Listed below are 7 crystals that contain oxygen together with their volume per atom, formation energy, band gap and density, as calculated in VASP at the PBEsol level.

\begin{tabular}{lrrrr}
\hline
crystal & volume per atom (Å³) & formation energy (eV/atom) & band gap (eV) & density (g/cm³) \\
\hline
Mn3O4 (Fd-3m) & 10.48 & -1.609 & 0.0 & 5.180 \\
BaCo3O4 (Cmmm) & 14.32 & -1.260 & 0.0 & 5.480 \\
Mg4Bi2O (I4/mmm) & 20.16 & -0.908 & 0.0 & 6.252 \\
YGa2InO6 (R32) & 10.88 & -2.237 & 2.0 & 6.705 \\
TaAlO4 (I4\_1/a) & 9.56 & -2.992 & 3.5 & 7.869 \\
TiAg2WO6 (R3) & 11.43 & -1.794 & 1.4 & 7.897 \\
PbGeO3 (C2/m) & 13.77 & -1.432 & 1.2 & 7.904 \\
\hline
\end{tabular}

As a general trend, a crystal with a larger volume per atom tends to have a higher formation energy too. Compare YGa2InO6 with Mn3O4. The volume per atom is 10.88 Å³ for YGa2InO6 and 10.48 Å³ for Mn3O4, so YGa2InO6 has the larger volume per atom, but its formation energy is lower: −2.237 eV/atom against −1.609 eV/atom. For the volume per atom, the extremes are Mg4Bi2O (20.16 Å³) and TaAlO4 (9.56 Å³), the former being the largest and the latter the smallest.